Films that contain vanadium compared by ionisation energy, band gap and electron affinity

For 6 films that contain vanadium, the table gives ionisation energy, band gap and electron affinity as calculated with HSE06 in VASP. The crystal structures were relaxed beforehand with another method, r2SCAN.

| crystal | crystal structure | film | ionisation energy (eV) | band gap (eV) | electron affinity (eV) |
|---|---|---|---|---|---|
| V2O5(010) | Pmmn | 11.7 Å | 7.60 | 2.6 | 5.0 |
| V2CdO6(010) | C2/m | 5.4 Å | 8.66 | 4.2 | 4.5 |
| LaVO4(110) | I4_1/amd | 10.5 Å | 8.15 | 4.4 | 3.7 |
| NbVO5(010) | Cm | 7.4 Å | 8.01 | 3.4 | 4.7 |
| TaVO5(010) | P2_1/m | 3.7 Å | 7.93 | 3.3 | 4.6 |
| V2Zn2O7(110) | C2/m | 10.1 Å | 8.68 | 3.8 | 4.8 |

- The band gap and the ionisation energy tend to rise together: a crystal whose band gap is larger usually has a higher ionisation energy.
- LaVO4(110) runs against this: its band gap is larger than that of V2Zn2O7(110) (4.4 eV against 3.8 eV), yet its ionisation energy, 8.15 eV, is lower than the 8.68 eV of V2Zn2O7(110).
- V2Zn2O7(110) shows the highest ionisation energy here (8.68 eV), V2O5(010) the lowest (7.60 eV).